# Minimum optical phonon frequency, Debye temperature, elastic constant C33 and elastic constant C44 for a set of crystals of space group I4/mmm

For 16 crystals of space group I4/mmm, minimum optical phonon frequency, Debye temperature, elastic constant C33 and elastic constant C44 were computed at the MEAM level using LAMMPS and are summarized in the table.

| crystal | min. optical phonon at Γ (cm⁻¹) | elastic Debye temperature (K) | C33 (GPa) | C44 (GPa) |
|---|---|---|---|---|
| V8Pt | 96 | 382.62 | 247.37 | 66 |
| AlPd8 | 96 | 278.15 | 228.87 | 66 |
| Pd8Mo | 107 | 297.35 | 250.22 | 81 |
| Co4Pd | 114 | 482.25 | 327.88 | 120 |
| Co3Pd2 | 114 | 522.59 | 504.46 | 148 |
| FeCo2Ni2 | 117 | 468.07 | 302.88 | 148 |
| FeNi2 | 122 | 427.30 | 311.37 | 83 |
| MnNi4 | 125 | 447.75 | 238.86 | 101 |
| V4Pd5 | 128 | 333.71 | 238.63 | 69 |
| Ni2Pd | 145 | 391.38 | 230.79 | 103 |
| CoCu2 | 147 | 389.96 | 216.14 | 79 |
| Ni8W | 160 | 451.55 | 296.04 | 142 |
| Co2Cu | 160 | 431.62 | 263.25 | 79 |
| FeCo8 | 160 | 463.18 | 277.88 | 112 |
| Fe2Ni | 167 | 404.41 | 223.34 | 86 |
| Co2Ni | 194 | 470.98 | 284.60 | 102 |

Crystals with a higher elastic constant C44 tend to have a higher Debye temperature. Compared with Co2Cu, Ni2Pd has a higher elastic constant C44 (103 GPa against 79 GPa), while its Debye temperature is lower (391.38 K against 431.62 K). A second exception is Ni8W against Co2Ni: the elastic constant C44 of Ni8W is higher (142 GPa against 102 GPa), yet its Debye temperature is lower (451.55 K against 470.98 K).